Crystals of space group C2/m: transverse speed of sound, formation energy and Young's modulus

The table lists the transverse speed of sound, formation energy and Young's modulus of 16 crystals of space group C2/m, calculated with MACE-MPA-0 in MACE.

```
crystal	transverse speed of sound (km/s)	formation energy (eV/atom)	Young's modulus (GPa)
LiAg3Rh2O6	2.33	-0.8292	97.80
Mg4HfSiO8	4.03	-2.9496	193.39
Li2TaBiN4	2.62	-0.2708	140.25
MnCrB8	6.92	-0.2921	503.55
Fe3Pt2	2.04	-0.1091	152.48
CuRu	2.63	0.2217	194.50
Sr3Pt2O7	2.55	-1.7774	129.77
Zr6C5	4.70	-0.8706	345.94
CoNi3	3.44	0.0023	272.35
Fe3CoNi8	3.43	-0.0782	260.71
Zr2Ti3N5	4.55	-1.7122	322.33
NbAl5C6	3.91	0.2579	165.30
Y4HfTi2SnO14	4.12	-3.3543	252.21
Zr2Si3GeN8	4.76	-0.6919	291.33
NbMo7	3.31	-0.0466	290.97
Fe3Ni8Rh	3.34	-0.0751	257.00
```

The highest transverse speed of sound belongs to MnCrB8, at 6.92 km/s, while Fe3Pt2 has the lowest, at 2.04 km/s. Crystals with a higher transverse speed of sound mostly have a higher Young's modulus as well.

Mg4HfSiO8 and NbMo7 break the pattern. The transverse speed of sound is 4.03 km/s for Mg4HfSiO8 and 3.31 km/s for NbMo7, yet the Young's modulus of Mg4HfSiO8, 193.39 GPa, is lower than the 290.97 GPa of NbMo7. For the 3 crystals that contain zirconium, the mean transverse speed of sound comes to 4.67 km/s. The remaining crystals have a mean of 3.44 km/s.